For 10 crystals of three elements, we calculated the density, elastic constant C11 and longitudinal speed of sound with PET-OMAD-S, using UPET 0.3.1. The results are collected in the table below.

| crystal | density (g/cm³) | C11 (GPa) | longitudinal speed of sound (km/s) |
|---|---|---|---|
| VAlFe2 (Heusler) | 7.02 | 394.25 | 7.506 |
| RuWSi2 (Heusler) | 10.74 | 342.80 | 5.554 |
| NbWMo2 (Heusler) | 12.26 | 406.44 | 5.455 |
| SnSF2 (P4/mmm) | 3.75 | 182.44 | 5.371 |
| Zr4NbN5 (R-3m) | 7.62 | 415.81 | 7.518 |
| ZnPb2Te3 (P-3m1) | 8.10 | 55.13 | 2.752 |
| Nb2SiN (P4/mmm) | 6.91 | 309.44 | 6.683 |
| HfGaNi2 (Heusler) | 11.21 | 196.71 | 4.326 |
| GaAlP2 (P3m1) | 3.24 | 141.36 | 6.481 |
| ReWO6 (P4/mmm) | 7.17 | 633.15 | 7.548 |

As a rule, though not a strict one, the longitudinal speed of sound increases along with the elastic constant C11. Compare NbWMo2 and Nb2SiN. NbWMo2 has the higher elastic constant C11, 406.44 GPa against 309.44 GPa, yet the longitudinal speed of sound of NbWMo2, at 5.455 km/s, is lower than the 6.683 km/s of Nb2SiN.